**Calculated density, lattice parameter a and Poisson's ratio of crystals of space group I4/mmm**

Using CP2K with rev-vdW-DF2, I obtained the density, lattice parameter a and Poisson's ratio of 6 crystals of space group I4/mmm, listed in the table below.

| crystal | density (g/cm³) | a (Å) | Poisson's ratio |
|---|---|---|---|
| Sn5Te4Se | 6.034 | 4.5193 | 0.232 |
| BaPd2P2 | 7.075 | 4.4013 | 0.290 |
| Hg5Te4Se | 9.351 | 4.3012 | 0.329 |
| HgCl | 7.018 | 4.4748 | 0.347 |
| Cd5Te4Se | 6.881 | 4.2797 | 0.309 |
| TaPt2 | 19.487 | 3.3944 | 0.371 |

I obtain the highest Poisson's ratio for TaPt2, with 0.371, and the lowest for Sn5Te4Se, with 0.232. There is a general tendency for the Poisson's ratio to be higher when the density is higher. The tendency does not hold for BaPd2P2 and HgCl. The density of BaPd2P2 is higher (7.075 g/cm³, against 7.018 g/cm³ for HgCl). Its Poisson's ratio is lower (0.290, against 0.347).